### Distance to the site's neighbours and gap between filled and empty levels of point defects in crystals that contain vanadium

The table lists the distance to the site's neighbours and gap between filled and empty levels of 12 point defects in crystals that contain vanadium, calculated with PBEsol in VASP 6.6.1.

| crystal | crystal structure | defect | mean distance to neighbours (Å) | gap between filled and empty levels (eV) |
|---|---|---|---|---|
| LiV2O5 | Pnma | Ti-doped, cell of 32 atoms | 1.7290 | 0.138 |
| Hf2TiVO8 | Cm | 6.25% N | 1.9367 | 0.024 |
| VPO5 | C2/m | Si-doped, cell of 28 atoms | 1.6395 | 0.000 |
| Li7VAs4 | C2/c | Te-doped, cell of 24 atoms | 2.7304 | 0.000 |
| LuVO4 | I4_1/a | 12.5% Se | 2.2666 | 1.120 |
| MgV2O6 | C2/m | 5.56% N | 1.7325 | 1.051 |
| V3Ga3N8 | Pm | C-doped, cell of 28 atoms | 1.9260 | 0.158 |
| LuVS4 | I4_1/amd | Hf-doped, cell of 36 atoms | 2.3146 | 0.000 |
| TiVAl2O6 | R-3 | Hf-doped, cell of 40 atoms | 2.0614 | 0.000 |
| TaNbV2O10 | P4 | 10% N | 1.7576 | 0.000 |
| Ta2NbVO10 | Pm | 5% N | 1.8756 | 0.849 |
| VZn2AsO7 | Cm | Br-doped, cell of 33 atoms | 2.3807 | 0.293 |

There is no obvious connection here between the gap between filled and empty levels and the distance to the site's neighbours.